### Computed maximum atomic spin moment and mean nearest-neighbour distance for crystals of space group R-3c

Here are 14 crystals of space group R-3c. Their maximum atomic spin moment and mean nearest-neighbour distance were calculated with PBEsol in VASP.

| crystal | max. spin moment of an atom (μB) | mean nearest-neighbour distance (Å) |
|---|---|---|
| LaCrSe3 | 2.8 | 2.5839 |
| NiCl3 | 0.5 | 2.2680 |
| Gd2O3 | 6.8 | 2.2641 |
| Sr3FeIrO6 | 3.8 | 2.1577 |
| Ca3TiNiO6 | 1.5 | 2.0610 |
| LaCrO3 | 2.5 | 2.0428 |
| LaNiO3 | 0.2 | 2.0215 |
| CeCoO3 | 0.8 | 1.9974 |
| InFeO3 | 2.2 | 1.9672 |
| DyAlO3 | 4.8 | 1.9583 |
| Cr2O3 | 2.5 | 1.9394 |
| VF3 | 1.9 | 1.9243 |
| CrBO3 | 2.8 | 1.5033 |
| MnCO3 | 4.5 | 1.4694 |

Sorting by the maximum atomic spin moment does not sort the mean nearest-neighbour distance in any clear way. Mean maximum atomic spin moment: 0.7 μB for the 3 crystals that contain nickel, 3.2 μB for the others. Gd2O3 has the largest maximum atomic spin moment (6.8 μB), LaNiO3 the smallest (0.2 μB).